We calculated the formation energy, band gap and effective hole mass of 6 crystals of four elements. The method was PBEsol, and the runs were done in VASP 6.6.1. The mean atomic mass needs no calculation of this kind. You can read it off the formula.

| crystal | mean atomic mass (u) | formation energy (eV/atom) | band gap (eV) | hole mass (mₑ) |
|---|---|---|---|---|
| Sc8AlInN10 (P4/m) | 32 | -1.735 | 0.530 | 0.402 |
| Al2GeSnO6 (R3) | 34 | -2.160 | 1.379 | 1.553 |
| Zr2SiGeO8 (Pmmm) | 34 | -2.691 | 1.373 | 2.382 |
| Sr2SiGeO6 (P4/mmm) | 37 | -2.630 | 1.196 | 0.899 |
| Zr3HfSn4S16 (P2/m) | 60 | -0.937 | 0.327 | 0.640 |
| Cs4Pb4BrCl11 (Pm) | 92 | -1.541 | 3.098 | 2.314 |

Now compare the effective hole mass with the band gap. Crystals whose effective hole mass is larger mostly have a larger band gap too. This is a tendency, not a strict rule. Not every pair follows this. For Zr2SiGeO8, the effective hole mass is 2.382 mₑ, above the 1.553 mₑ of Al2GeSnO6. But the band gap of Zr2SiGeO8 is 1.373 eV, which is smaller than the 1.379 eV of Al2GeSnO6.